Shear modulus and longitudinal speed of sound of crystals of space group I4/mmm that contain platinum: calculated values

Using the unnamed code at the r2SCAN level, the shear modulus and longitudinal speed of sound were worked out for 10 crystals of space group I4/mmm that contain platinum, as the table shows. Unlike the other columns, the mean atomic mass required no calculation beyond the formula.

```json
[
  {"crystal": "NiCu2Pt", "shear modulus (GPa)": 57.5, "longitudinal speed of sound (km/s)": 4.664, "mean atomic mass (u)": 95},
  {"crystal": "Cu2PtRh", "shear modulus (GPa)": 57.0, "longitudinal speed of sound (km/s)": 4.632, "mean atomic mass (u)": 106},
  {"crystal": "Pt5Rh3", "shear modulus (GPa)": 96.9, "longitudinal speed of sound (km/s)": 4.727, "mean atomic mass (u)": 161},
  {"crystal": "PtRhRu2", "shear modulus (GPa)": 183.2, "longitudinal speed of sound (km/s)": 6.099, "mean atomic mass (u)": 125},
  {"crystal": "NbAl5Pt2", "shear modulus (GPa)": 71.2, "longitudinal speed of sound (km/s)": 5.370, "mean atomic mass (u)": 77},
  {"crystal": "Al2Ni5Pt", "shear modulus (GPa)": 102.9, "longitudinal speed of sound (km/s)": 5.991, "mean atomic mass (u)": 68},
  {"crystal": "LiPt8", "shear modulus (GPa)": 93.3, "longitudinal speed of sound (km/s)": 4.334, "mean atomic mass (u)": 174},
  {"crystal": "Al2NiPt5", "shear modulus (GPa)": 108.6, "longitudinal speed of sound (km/s)": 4.901, "mean atomic mass (u)": 136},
  {"crystal": "MnCo5Pt2", "shear modulus (GPa)": 95.4, "longitudinal speed of sound (km/s)": 5.139, "mean atomic mass (u)": 92},
  {"crystal": "CuPt8", "shear modulus (GPa)": 79.3, "longitudinal speed of sound (km/s)": 4.273, "mean atomic mass (u)": 180}
]
```

Among these crystals, PtRhRu2 had the highest longitudinal speed of sound, at 6.099 km/s, and CuPt8 the lowest, at 4.273 km/s. The longitudinal speed of sound and the mean atomic mass tended to move in opposite directions in this table.

Not every pair followed this tendency. PtRhRu2 had the higher longitudinal speed of sound (6.099 km/s against 5.139 km/s for MnCo5Pt2), yet its mean atomic mass was higher: 125 u against 92 u. The comparison of Pt5Rh3 with Cu2PtRh turned up a further case. The longitudinal speed of sound of Pt5Rh3 was higher (4.727 km/s versus 4.632 km/s), and yet the mean atomic mass of Pt5Rh3 was higher (161 u versus 106 u). The mean longitudinal speed of sound was 4.523 km/s for the 3 crystals that contain copper and 5.223 km/s for the remainder. Although the longitudinal speed of sound of NiCu2Pt (4.664 km/s) was close to that of Pt5Rh3 (4.727 km/s), their mean atomic masses differed markedly, at 95 u and 161 u.